Here we compare 8 crystals that contain sulfur in terms of their band gap and effective electron mass. The values were computed with PW91, using FLEUR MaX-R8.1. These calculations start from structures previously relaxed with PBEsol. The mean atomic mass is included for reference. It comes from the formula, not from the calculations.

```
crystal,band gap (eV),mean atomic mass (u),electron mass (mₑ)
Cd4TeSeS2 (I-42m),0.7,90.0,0.1
BaNa4S2Br2 (P4/mmm),2.2,50.4,0.3
Mg3ZnSeS3 (Pmm2),2.6,39.2,0.2
NaBiS2 (R-3m),1.5,74.0,0.2
Li5AgSO2 (P4/mmm),2.6,23.0,0.8
MgZnCd2S4 (P3m1),1.6,55.3,0.2
SrS (rock salt),2.4,59.8,0.4
NaIn2AgS4 (C2/m),0.9,61.1,0.2
```

The band gap and the effective electron mass broadly go together: where the band gap is larger, the effective electron mass is usually larger as well. The tendency breaks down for Mg3ZnSeS3 and BaNa4S2Br2: Mg3ZnSeS3 has the larger band gap of the two (2.6 eV against 2.2 eV), yet its effective electron mass (0.2 mₑ) is smaller than that of BaNa4S2Br2 (0.3 mₑ). The effective electron mass spans a range from 0.1 mₑ for Cd4TeSeS2 to 0.8 mₑ for Li5AgSO2. Not every crystal considered here need be one that can be made. Some exist only on paper, and calculations of this kind cannot settle the question.